This page collects the mean nearest-neighbour distance and formation energy of 9 crystals of space group R-3m, as calculated with r2SCAN in VASP. The column for mean atomic mass is derived from the formula alone and is not a calculated result.

\begin{tabular}{lrrr}
\hline
crystal & mean nearest-neighbour distance (Å) & formation energy (eV/atom) & mean atomic mass (u) \\
\hline
ScCuS2 & 2.24 & -1.41 & 43.16 \\
Hf2Ti3CN4 & 2.18 & -1.79 & 56.86 \\
ZrHf3O8 & 2.18 & -3.82 & 62.89 \\
BaNi4O8 & 1.95 & -1.39 & 38.47 \\
AlAg4 & 2.82 & -0.01 & 91.69 \\
Be2AlGaIr4 & 2.49 & -0.70 & 110.45 \\
V2Ir3Ru3 & 2.68 & -0.35 & 122.72 \\
LiBiTe2 & 3.08 & -0.61 & 117.78 \\
Pb5Se2S3 & 3.02 & -0.68 & 129.01 \\
\hline
\end{tabular}

The mean nearest-neighbour distance is largest for LiBiTe2 and smallest for BaNi4O8, at 3.08 Å and 1.95 Å respectively. Crystals with a higher mean atomic mass mostly show a larger mean nearest-neighbour distance as well, with some exceptions. One exception is ZrHf3O8 against ScCuS2: ZrHf3O8 has the higher mean atomic mass (62.89 u against 43.16 u), yet its mean nearest-neighbour distance is smaller, at 2.18 Å compared with 2.24 Å.